Crystals that contain nickel, with calculated volume per atom and elastic constant C33

The table lists 14 crystals that contain nickel with their volume per atom and elastic constant C33. All values were calculated with PET-OMat-S in UPET 0.3.1.

| crystal | volume per atom (Å³) | C33 (GPa) |
|---|---|---|
| InNiAu2Sn (P3m1) | 20.463 | 95.13 |
| FeNiAu2 (P4/mmm) | 14.785 | 159.32 |
| Ta3Ni4 (R-3) | 13.966 | 325.39 |
| Ga2NiPt (P4/mmm) | 13.873 | 172.33 |
| CoNi2PtSi8 (P4mm) | 13.872 | 196.00 |
| TiZn2Ni2Au (P4mm) | 13.821 | 155.28 |
| TiNbAl3Ni3 (R3m) | 13.800 | 244.98 |
| Fe2CoNi2Pt5 (P4mm) | 13.602 | 225.16 |
| FeNiPt (I4mm) | 12.963 | 236.02 |
| Ni3Pd (P-6m2) | 12.130 | 310.90 |
| CoNiRu (P3m1) | 12.026 | 372.18 |
| Fe2Ni9Pt (P-3m1) | 11.414 | 349.68 |
| CoNi3 (R-3m) | 10.771 | 379.63 |
| Ti2ZnNiO6 (R3) | 10.527 | 238.46 |

In most cases, the crystal with the larger volume per atom has the lower elastic constant C33. Some pairs break this pattern. Ta3Ni4 and Fe2CoNi2Pt5 form an exception. The volume per atom of Ta3Ni4 is 13.966 Å³, against 13.602 Å³ for Fe2CoNi2Pt5. The elastic constant C33 of Ta3Ni4 is 325.39 GPa, which is higher than the 225.16 GPa of Fe2CoNi2Pt5. Ta3Ni4 and TiZn2Ni2Au agree closely in volume per atom, with 13.966 Å³ and 13.821 Å³. They differ clearly in elastic constant C33, with 325.39 GPa and 155.28 GPa.